### Table of band gap and effective hole mass for crystals that contain sulfur

The following table collects the calculated band gap and effective hole mass of 8 crystals that contain sulfur. The calculations were carried out in CP2K at the optB88-vdW level. The crystal structures had previously been relaxed with r2SCAN+D3(BJ). Mean atomic masses are included for reference. They are fixed by the formula and are not calculated quantities.

```
crystal       structure  band gap (eV)  hole mass (mₑ)  mean atomic mass (u)
VReMo2S8           Imm2          0.555             0.9                 57.13
W2Mo2Te3Se4S         Pm          0.695             1.2                107.53
W2Mo2TeSe4S3         Pm          0.747             1.0                 91.60
W4TeSe6S             Cm          0.852             0.9                114.07
W2Mo2Se5S3           Cm          0.861             0.8                 87.55
W2Mo3Se7S3           Cm          0.899             0.9                 86.97
W4SeS7               Cm          0.975             0.7                 86.56
HfS2          CdI2 type          1.120             0.8                 80.87
```

Crystals with a larger band gap tend to have a smaller effective hole mass. Of W2Mo2TeSe4S3 and VReMo2S8, it is W2Mo2TeSe4S3 that has the larger band gap (0.747 eV, against 0.555 eV for VReMo2S8). Its effective hole mass, however, is larger: 1.0 mₑ against 0.9 mₑ. The largest band gap in the table belongs to HfS2, with 1.120 eV, and the smallest to VReMo2S8, with 0.555 eV.